I calculated the change in volume per atom and distance to the site's neighbours of 16 point defects in crystals that contain indium with r2SCAN, using the unnamed code, and put the results in the table below.

| crystal | crystal structure | defect | change in volume (%) | mean distance to neighbours (Å) |
|---|---|---|---|---|
| InB2N3 | Cmc2_1 | Ge-doped, cell of 48 atoms | 3.087 | 1.8568 |
| AlIn5As6 | Cm | Pb-doped, cell of 24 atoms | 2.115 | 2.7613 |
| InN | wurtzite | F-doped, cell of 36 atoms | 2.018 | 2.3652 |
| GaIn3As4 | R3m | Sb-doped, cell of 32 atoms | 1.566 | 2.7061 |
| GaInP2 | Cm | As-doped, cell of 36 atoms | 0.679 | 2.4522 |
| GaInSbAs | Pmm2 | Si-doped, cell of 32 atoms | 0.222 | 2.5374 |
| In7As5P2 | R3m | 6.67% Ge | 0.030 | 2.6045 |
| In | bcc | Cd-doped, cell of 32 atoms | -0.351 | 3.2042 |
| Ga3In2As5 | R3m | 6.67% Si | -0.398 | 2.4889 |
| InAuGe2N4 | I-4 | Mg-doped, cell of 32 atoms | -0.570 | 2.1677 |
| InSb | wurtzite | S-doped, cell of 36 atoms | -0.584 | 2.7085 |
| InRh | CsCl type | Mg-doped, cell of 32 atoms | -0.633 | 2.7824 |
| Sc3InB | Pm-3m | C-doped, cell of 35 atoms | -1.323 | 2.2844 |
| Ti3In | P6_3/mmc | Zn-doped, cell of 24 atoms | -1.585 | 2.8808 |
| In2SbP | R3m | 25% Cd | -1.942 | 2.7419 |
| Sc3InN4 | C2/m | Ge-doped, cell of 32 atoms | -1.986 | 2.1372 |

As far as I can tell, the change in volume per atom doesn't follow the distance to the site's neighbours here, in either direction.